For 9 crystals of three elements, the table gives the Poisson's ratio, transverse speed of sound, formation energy and mean nearest-neighbour distance that UPET yields at the PET-OMat-S level.

<table>
<tr><th>crystal</th><th>Poisson's ratio</th><th>transverse speed of sound (km/s)</th><th>formation energy (eV/atom)</th><th>mean nearest-neighbour distance (Å)</th></tr>
<tr><td>AgAuSn2 (P-3m1)</td><td>0.40</td><td>1.2</td><td>-0.117</td><td>2.8340</td></tr>
<tr><td>CuAuSn2 (P-3m1)</td><td>0.35</td><td>1.5</td><td>-0.133</td><td>2.7252</td></tr>
<tr><td>BaCuSn3 (I4mm)</td><td>0.34</td><td>1.6</td><td>-0.395</td><td>2.8739</td></tr>
<tr><td>Ba2PI (R-3m)</td><td>0.27</td><td>1.7</td><td>-1.496</td><td>3.3510</td></tr>
<tr><td>Pt4GeS5 (R-3m)</td><td>0.38</td><td>1.7</td><td>0.011</td><td>2.5296</td></tr>
<tr><td>ZnSnAs2 (I-42d)</td><td>0.27</td><td>2.3</td><td>-0.184</td><td>2.5396</td></tr>
<tr><td>SrPtSi3 (I4mm)</td><td>0.28</td><td>2.8</td><td>-0.652</td><td>2.6062</td></tr>
<tr><td>Zr2WN3 (P-3m1)</td><td>0.34</td><td>3.1</td><td>-1.178</td><td>2.2374</td></tr>
<tr><td>ZrSiC2 (R3m)</td><td>0.34</td><td>3.5</td><td>0.032</td><td>1.9893</td></tr>
</table>

Where the transverse speed of sound is higher, the mean nearest-neighbour distance is usually smaller. An exception is Ba2PI, whose transverse speed of sound of 1.7 km/s is higher than that of CuAuSn2 (1.5 km/s), while its mean nearest-neighbour distance, 3.3510 Å, is larger than that of CuAuSn2, 2.7252 Å.

SrPtSi3 and Pt4GeS5 likewise break the pattern. SrPtSi3 shows the higher transverse speed of sound, 2.8 km/s compared with 1.7 km/s, but its mean nearest-neighbour distance is larger, at 2.6062 Å compared with 2.5296 Å for Pt4GeS5. Averaged over the 4 crystals that contain tin, the transverse speed of sound comes to 1.6 km/s, against 2.6 km/s for the rest. At 3.5 km/s, the transverse speed of sound of ZrSiC2 exceeds that of every other crystal here, and at 1.2 km/s, the transverse speed of sound of AgAuSn2 falls below all the rest.